### Mean nearest-neighbour distance, Young's modulus and density of crystals that contain carbon

Here we consider 12 crystals that contain carbon and report their mean nearest-neighbour distance, Young's modulus and density, which were calculated at the r2SCAN level with the unnamed code.

```
crystal    structure  mean nearest-neighbour distance (Å)  Young's modulus (GPa)  density (g/cm³)
Hf2TaNbC4     P4/mmm                               2.2540                  518.0           11.973
Zr2PC          P-3m1                               2.4445                  194.5            5.945
TaNb2C3          R32                               2.2628                  293.3            9.640
TaNbCN          Pmm2                               2.2407                  476.5           11.175
HfNbC2      I4_1/amd                               2.2750                  505.7           10.379
ZrVC2          P-6m2                               2.1338                  199.0            5.305
HfTiC2      I4_1/amd                               2.2158                  446.5            9.135
WMo2C3         P-6m2                               2.1944                  647.9           10.994
Zr2CN         P4/mmm                               2.3243                  445.5            6.892
Ti2NbCN2        P3m1                               2.1342                  477.0            6.257
Sn3CO8            C2                               1.7609                  128.3            5.605
Hf2Nb4C3        C2/m                               2.2039                  281.3            9.553
```

A higher Young's modulus generally goes along with a higher density in this set. Not every pair follows this pattern. Although Ti2NbCN2 has a higher Young's modulus than TaNb2C3, 477.0 GPa versus 293.3 GPa, its density of 6.257 g/cm³ is lower than that of TaNb2C3, which is 9.640 g/cm³.

Although the Young's modulus of TaNbCN (476.5 GPa) is close to that of Ti2NbCN2 (477.0 GPa), the density is quite different: 11.175 g/cm³ for TaNbCN against 6.257 g/cm³ for Ti2NbCN2. If we separate the 3 crystals that contain zirconium from the rest, their mean density is 6.047 g/cm³, against 9.412 g/cm³ for the others. A calculation of this type cannot tell us whether each crystal is possible to make. Some of those listed have only been described on paper.